Runs with SevenNet-0 in SevenNet give the density and mean nearest-neighbour distance of 11 crystals that contain nitrogen shown below. The atomic mass column needs no calculation. Each value derives from the formula.

\begin{tabular}{lrrr}
\hline
crystal & mean atomic mass (u) & density (g/cm³) & mean nearest-neighbour distance (Å) \\
\hline
MgGeN2 (Pna2\_1) & 31 & 4.30 & 1.9294 \\
Mg2GeSnN4 (Pc) & 37 & 4.65 & 1.9616 \\
MnN (rock salt) & 34 & 6.53 & 2.0619 \\
SrFeNO2 (P4/mmm) & 38 & 5.26 & 2.0756 \\
CrWCN (I-4m2) & 65 & 11.06 & 2.1303 \\
TiWN2 (P-6m2) & 65 & 10.72 & 2.1696 \\
TaWCN (Cm) & 98 & 14.77 & 2.1728 \\
TaBrN (Cmmm) & 92 & 8.90 & 2.2445 \\
Zr2CN (C2/m) & 52 & 6.79 & 2.3158 \\
In2AsN (P-4m2) & 80 & 5.91 & 2.3534 \\
LaN (P6\_3/mmc) & 76 & 6.03 & 2.4612 \\
\hline
\end{tabular}

Of all entries, MgGeN2 shows the smallest mean nearest-neighbour distance, 1.9294 Å, and LaN the largest mean nearest-neighbour distance, 2.4612 Å. A higher mean atomic mass mostly goes with a larger mean nearest-neighbour distance. Compare TaWCN with LaN: the mean atomic mass of TaWCN is higher at 98 u (against 76 u), but its mean nearest-neighbour distance of 2.1728 Å is smaller than the 2.4612 Å of LaN.